# Calculated distance to the site's neighbours, change in volume per atom and substitution energy of point defects in crystals that contain titanium

The 10 point defects in crystals that contain titanium in the table below were calculated with PET-OMAD-S in UPET, and for each we give the distance to the site's neighbours, change in volume per atom and substitution energy.

```
crystal,crystal structure,defect,mean distance to neighbours (Å),change in volume (%),substitution energy (eV)
Ti2InN,P6_3/mmc,"Sn-doped, cell of 32 atoms",2.9975,0.0,-0.14
TiNb2Mo4,Fmm2,"Hf-doped, cell of 28 atoms",2.9921,0.7,0.31
ZrTiSi2,Pmn2_1,"Bi-doped, cell of 32 atoms",2.7996,2.8,2.90
TiTaSi4,Amm2,"Al-doped, cell of 30 atoms",2.6215,0.4,0.04
HfTi3Si8,Amm2,"As-doped, cell of 36 atoms",2.5361,0.6,0.54
TiS,NiAs type,"Zr-doped, cell of 36 atoms",2.5186,1.3,0.02
ZrTiCN,R3m,"Si-doped, cell of 28 atoms",2.4163,3.9,3.13
TiMoN2,P-6m2,"Bi-doped, cell of 36 atoms",2.3464,3.8,7.55
TiW3C2N2,P3m1,"Si-doped, cell of 32 atoms",2.3177,3.1,3.26
TiNb3Mo2C3,P3m1,"V-doped, cell of 36 atoms",2.0511,-0.7,0.50
```

The change in volume per atom ranges from -0.7 % for V-doped TiNb3Mo2C3 to 3.9 % for Si-doped ZrTiCN. On the whole, the change in volume per atom rises with the substitution energy.

The trend does not hold for V-doped TiNb3Mo2C3 and Zr-doped TiS. Although the substitution energy of V-doped TiNb3Mo2C3 is higher (0.50 eV versus 0.02 eV), its change in volume per atom (-0.7 %) is smaller than that of Zr-doped TiS (1.3 %). Of the crystals listed, 4 contain nitrogen. Their change in volume per atom averages 2.7 %, against 0.8 % for the remaining ones. All defects are neutral, and their energies refer to atoms exchanged with the pure elements.